The data set covers 11 point defects in crystals that contain silicon. For each of them it gives the distance to the site's neighbours, density of states near the Fermi level and change in volume per atom, calculated with PBEsol using VASP.

| crystal | crystal structure | defect | mean distance to neighbours (Å) | DOS within 0.4 eV of the Fermi level (states/eV per atom) | change in volume (%) |
|---|---|---|---|---|---|
| W3Mo2Si10 | C2/m | 10% Al | 2.64 | 0.209 | 1.1 |
| CoNi2Si6 | P-3m1 | Al-doped, cell of 36 atoms | 2.54 | 0.215 | 0.6 |
| NiPdPt2Si4 | Pm | 12.5% Au | 2.70 | 0.288 | 0.7 |
| PdPtSi2 | Pmn2_1 | 25% Zn | 2.64 | 0.291 | 0.2 |
| CoNiSi4 | P4/mmm | Mn-doped, cell of 24 atoms | 2.30 | 0.295 | 0.7 |
| VSiC2 | R3m | In-doped, cell of 28 atoms | 2.19 | 0.413 | 2.6 |
| La2CuSi3 | P-6m2 | Sr-doped, cell of 24 atoms | 3.22 | 0.535 | 0.7 |
| TiSi | Cmmm | 12.5% Nb | 2.75 | 0.596 | 1.1 |
| Ti3TaSi4 | Pmmm | 25% Sn | 2.89 | 0.617 | 8.7 |
| Ti7Nb3Si6 | P-62m | Sc-doped, cell of 32 atoms | 3.03 | 0.790 | 1.0 |
| NdPd2Si2 | I4/mmm | 25% Zn, +1.6% biaxial strain in the (001) plane | 2.50 | 1.474 | 0.2 |

The 3 crystals that contain titanium have a mean change in volume per atom of 3.6 %. For the others, the mean is 0.8 %. In this table, change in volume per atom and distance to the site's neighbours show no clear relation.